## Calculated mean nearest-neighbour distance, Young's modulus and band gap for crystals that contain hydrogen

In the following table, 10 crystals that contain hydrogen are compared by their mean nearest-neighbour distance, Young's modulus and band gap. These values come from calculations with PBEsol in GPAW.

\begin{tabular}{lrrrr}
\hline
crystal & structure & mean nearest-neighbour distance (Å) & Young's modulus (GPa) & band gap (eV) \\
\hline
Na2HCl & R-3m & 2.5812 & 35.5 & 3.90 \\
NaLiH2 & P4/mmm & 2.2243 & 63.5 & 3.50 \\
Na3LiH4 & Pm-3m & 2.3142 & 55.0 & 3.40 \\
SrCaH4 & Pmc2\_1 & 2.3331 & 73.7 & 2.84 \\
KNa3H4 & Pm-3m & 2.5201 & 39.3 & 2.78 \\
CsKMnH6 & F-43m & 1.9562 & 15.7 & 2.35 \\
CsH & rock salt & 3.1265 & 18.2 & 2.05 \\
LiPbH3 & cubic perovskite & 2.0249 & 58.6 & 0.00 \\
Lu3TiH8 & Pm-3m & 1.9918 & 170.0 & 0.00 \\
BaPbH6 & R-3m & 2.0397 & 33.5 & 0.00 \\
\hline
\end{tabular}

The mean nearest-neighbour distance and the Young's modulus do not seem to be related in any clear way for these crystals. Lu3TiH8 has the highest Young's modulus in the table (170.0 GPa), while the lowest Young's modulus belongs to CsKMnH6 (15.7 GPa).